Values of maximum gap near the Fermi level and substitution energy for arsenic-doped crystals

Calculations with PBEsol, performed in VASP 6.6.1, provide the maximum gap near the Fermi level and substitution energy of the 6 arsenic-doped crystals shown below.

<table>
<tr><th>crystal</th><th>crystal structure</th><th>defect</th><th>max. gap near the Fermi level (eV)</th><th>substitution energy (eV)</th></tr>
<tr><td>LiNbO3</td><td>R3c</td><td>As-doped, cell of 40 atoms</td><td>2.7</td><td>5.74</td></tr>
<tr><td>SiC</td><td>P6_3mc</td><td>As-doped, cell of 48 atoms</td><td>0.5</td><td>3.88</td></tr>
<tr><td>ZnCN2</td><td>I-42d</td><td>As-doped, cell of 32 atoms</td><td>2.6</td><td>2.48</td></tr>
<tr><td>ScIn3N4</td><td>P-43m</td><td>As-doped, cell of 32 atoms</td><td>0.5</td><td>1.30</td></tr>
<tr><td>SiGe3</td><td>R3m</td><td>As-doped, cell of 28 atoms</td><td>0.2</td><td>0.54</td></tr>
<tr><td>Si5Ge</td><td>Pmma</td><td>As-doped, cell of 48 atoms</td><td>0.3</td><td>0.40</td></tr>
</table>

The largest maximum gap near the Fermi level belongs to As-doped LiNbO3 (2.7 eV), the smallest to As-doped SiGe3 (0.2 eV). In most cases, a crystal with a higher substitution energy than another also has the larger maximum gap near the Fermi level of the two. Against this tendency, the maximum gap near the Fermi level of As-doped SiC is smaller than that of As-doped ZnCN2, 0.5 eV as opposed to 2.6 eV, even though As-doped SiC has the higher substitution energy of the two (3.88 eV as opposed to 2.48 eV). Separating the 3 crystals that contain silicon from the rest gives mean maximum gap near the Fermi level values of 0.3 eV and 1.9 eV respectively.

Only neutral defects are treated, and the energies assume exchange of atoms with the pure elements.